Computed mean nearest-neighbour distance, density and minimum direct gap of crystals of three elements

For 6 crystals of three elements, the mean nearest-neighbour distance, density and minimum direct gap were calculated with r2SCAN+rVV10+SOC, using the unnamed code, and are given in the following table.

| crystal | mean nearest-neighbour distance (Å) | density (g/cm³) | minimum direct gap (eV) |
|---|---|---|---|
| Sn3TeSe5 (R3) | 2.733 | 5.9 | 0.727 |
| CaTiO3 (P4mm) | 1.983 | 3.9 | 3.247 |
| Cd2TeSe (R3m) | 2.687 | 5.7 | 0.374 |
| CaSnO3 (R-3) | 2.097 | 5.2 | 4.102 |
| Bi2Te2S (R-3m) | 3.025 | 7.4 | 0.331 |
| In2AuCl3 (P-3m1) | 2.945 | 5.5 | 1.447 |

Crystals with a larger minimum direct gap tend to have a lower density. An exception is Sn3TeSe5 compared with Cd2TeSe. Although Sn3TeSe5 has the larger minimum direct gap, 0.727 eV against 0.374 eV, its density of 5.9 g/cm³ is higher than the 5.7 g/cm³ of Cd2TeSe. The minimum direct gap ranges from 0.331 eV for Bi2Te2S to 4.102 eV for CaSnO3.